### Data for crystals of space group P3m1 that contain sulfur: elastic constant C11, mean nearest-neighbour distance, elastic constant C12 and maximum zone-centre phonon frequency without LO shift

This table contains calculated elastic constant C11, mean nearest-neighbour distance, elastic constant C12 and maximum zone-centre phonon frequency without LO shift for 11 crystals of space group P3m1 that contain sulfur. Method: PET-OMat-S. Code: UPET.

```
crystal     C11 (GPa)  mean nearest-neighbour distance (Å)  C12 (GPa)  max. phonon at Γ, no LO shift (cm⁻¹)
Be2HgTe2S          56                                2.363      36.69                                 572.5
Mg3HgTe3S          55                                2.692      30.07                                 347.8
Zn6TeS5            96                                2.379      39.44                                 327.6
Zn2BeSe2S         106                                2.326      43.46                                 520.0
Hg6TeS5            64                                2.609      36.14                                 267.2
Be3Cd3TeS5         71                                2.292      40.77                                 621.5
Mn4Hg2SeS5         75                                2.479      44.18                                 298.4
Cd6TeS5            71                                2.591      39.79                                 278.2
ZnPbS2             66                                2.490      26.67                                 293.1
Hg8Te3Se4S         56                                2.732      31.59                                 230.0
ZnCdHgS3           84                                2.469      38.40                                 305.2
```

The table shows a broad positive relation between elastic constant C12 and elastic constant C11: a higher elastic constant C12 usually accompanies a higher elastic constant C11. A deviation: Be2HgTe2S has elastic constant C12 36.69 GPa and elastic constant C11 56 GPa, while ZnPbS2 has elastic constant C12 26.67 GPa and elastic constant C11 66 GPa. Although the elastic constant C12 of Be2HgTe2S is higher, its elastic constant C11 is lower.

Comparison of Be3Cd3TeS5 with ZnCdHgS3 gives a further exception. For elastic constant C12, Be3Cd3TeS5 gives 40.77 GPa and ZnCdHgS3 gives 38.40 GPa, so Be3Cd3TeS5 has the higher elastic constant C12. For elastic constant C11, Be3Cd3TeS5 gives 71 GPa and ZnCdHgS3 gives 84 GPa, so the elastic constant C11 of Be3Cd3TeS5 is lower. The elastic constant C12 ranges from 26.67 GPa for ZnPbS2 to 44.18 GPa for Mn4Hg2SeS5.